Below are 14 oxygen vacancies with their defect formation energy and outward shift of the neighbours. Every value comes from a PBEsol calculation in the unnamed plane-wave code.

\begin{tabular}{lrrrr}
\hline
crystal & crystal structure & defect & defect formation energy (eV) & mean outward shift of neighbours (Å) \\
\hline
Ca2GeO4 & P2\_1/c & O vacancy (site 4 of 4), cell of 27 atoms & 3.6 & -0.397 \\
SnSiO4 & Cmmm & O vacancy (4-fold site), cell of 23 atoms & 3.6 & -0.216 \\
YScSi2O7 & C2 & O vacancy (site 2 of 4), cell of 32 atoms & 6.0 & -0.204 \\
Al2CoO4 & spinel & O vacancy, cell of 55 atoms & 5.9 & -0.073 \\
AlGaO3 & Cm & O vacancy (next to 1 Al and 3 Ga), cell of 29 atoms & 4.9 & -0.054 \\
BiFeO3 & R3c & O vacancy, cell of 39 atoms & 3.5 & -0.016 \\
Hf2GeSnO8 & Immm & O vacancy (next to 1 Ge, 1 Hf and 1 Sn), cell of 35 atoms & 4.3 & 0.005 \\
Sr2AlMoO6 & Fm-3m & O vacancy, cell of 39 atoms & 5.7 & 0.038 \\
ThSO & P4/nmm & O vacancy, cell of 23 atoms & 5.9 & 0.058 \\
Si3SnO8 & Immm & O vacancy (site 2 of 3), cell of 47 atoms & 6.4 & 0.081 \\
BaHfSO2 & P4mm & O vacancy, cell of 29 atoms & 6.6 & 0.114 \\
K2TaNbO6 & Pmm2 & O vacancy (site 1 of 5), cell of 29 atoms & 5.8 & 0.124 \\
ZrHfTi2O8 & Cm & O vacancy (site 1 of 8), cell of 35 atoms & 5.4 & 0.141 \\
LiNiSO & P3m1 & O vacancy, cell of 35 atoms & 2.2 & 0.240 \\
\hline
\end{tabular}

Knowing the defect formation energy of a crystal here says little about its outward shift of the neighbours. With almost equal defect formation energies (6.0 eV and 5.9 eV), the O vacancy in YScSi2O7 and the O vacancy in ThSO still differ clearly in outward shift of the neighbours, at −0.204 Å and 0.058 Å. Among the 3 crystals that contain sulfur, the mean outward shift of the neighbours is 0.137 Å. The other crystals give a mean of −0.052 Å. The O vacancy in LiNiSO has the largest outward shift of the neighbours in the table, 0.240 Å, and the O vacancy in Ca2GeO4 has the smallest, at −0.397 Å. The defects are neutral, and their energies refer to atoms exchanged with the pure elements.